Outward shift of the neighbours, maximum shift of a host atom and gap between filled and empty levels across tellurium vacancies

This covers 11 tellurium vacancies. For each one the table gives outward shift of the neighbours, maximum shift of a host atom and gap between filled and empty levels, calculated with PBEsol in VASP.

\begin{tabular}{lrrrrr}
\hline
crystal & crystal structure & defect & mean outward shift of neighbours (Å) & max. shift of a host atom (Å) & gap between filled and empty levels (eV) \\
\hline
TeO2 & P4\_32\_12 & Te vacancy, cell of 23 atoms & 0.318 & 0.99 & 1.007 \\
GeSnTeSe & R3m & Te vacancy, cell of 27 atoms & 0.057 & 0.36 & 0.000 \\
ZnTe & P6\_222 & Te vacancy, cell of 23 atoms & 0.016 & 1.65 & 0.428 \\
ZnHg4Te5 & R3m & Te vacancy (site 2 of 5), cell of 29 atoms & -0.108 & 1.92 & 0.069 \\
Mg4TeSe3 & P3m1 & Te vacancy, cell of 31 atoms & -0.116 & 0.94 & 1.131 \\
Sb2Te2Se & – & Te vacancy, sheet, cell of 34 atoms & -0.123 & 0.16 & 0.386 \\
SnPbTe2 & P4/nmm & Te vacancy (next to 5 Pb and 1 Sn), cell of 31 atoms & -0.142 & 0.56 & 0.000 \\
Sb2TeSeS & – & Te vacancy (6-fold site), sheet, cell of 19 atoms & -0.164 & 0.53 & 0.431 \\
Mg2CdHgTe4 & Cm & Te vacancy (next to 2 Cd and 2 Mg), cell of 31 atoms & -0.199 & 0.90 & 1.234 \\
CdHg3Te4 & R3m & Te vacancy (site 3 of 4), cell of 31 atoms & -0.554 & 1.21 & 0.155 \\
BaTe2 & I4/mcm & Te vacancy, cell of 23 atoms & -1.343 & 1.34 & 0.332 \\
\hline
\end{tabular}

Gap between filled and empty levels and outward shift of the neighbours don't seem related here. Neither one tells you much about the other.